### Computed maximum atomic spin moment and gap between filled and empty levels for a set of point defects in crystals that contain strontium

We calculate the maximum atomic spin moment and gap between filled and empty levels of 8 point defects in crystals that contain strontium with PBEsol, using VASP, and collect the results in the table below.

| crystal | crystal structure | defect | max. spin moment of an atom (μB) | gap between filled and empty levels (eV) |
|---|---|---|---|---|
| SrB4S7 | Pmn2_1 | 3.57% As | 0.335 | 0.51 |
| SrHfO3 | Pnma | 4.17% P | 0.306 | 0.36 |
| BaSrF4 | P4/mmm | F vacancy, cell of 23 atoms | 0.055 | 0.35 |
| SrAl4O7 | C2/c | Al vacancy (site 2 of 2), cell of 23 atoms | 0.611 | 0.11 |
| Sr3P2O8 | R-3m | Sr vacancy (6-fold site), cell of 51 atoms | 0.109 | 0.03 |
| Sr2NiMoO6 | I4/m | In-doped, cell of 40 atoms | 1.434 | 0.00 |
| Sr2TiMnO6 | Fm-3m | Ni-doped, cell of 40 atoms | 2.504 | 0.00 |
| SrMnSbF | P4/nmm | Fe-doped, cell of 32 atoms | 3.465 | 0.00 |

The maximum atomic spin moment and the gap between filled and empty levels mostly move in opposite directions: where the maximum atomic spin moment is larger, the gap between filled and empty levels is usually smaller. SrB4S7 with 3.57% As and the F vacancy in BaSrF4 go against the tendency. The maximum atomic spin moment of SrB4S7 with 3.57% As is larger (0.335 μB, compared with 0.055 μB), and still its gap between filled and empty levels is larger: 0.51 eV compared with 0.35 eV. The 5 crystals that contain oxygen have a mean gap between filled and empty levels of 0.10 eV. The others average 0.29 eV.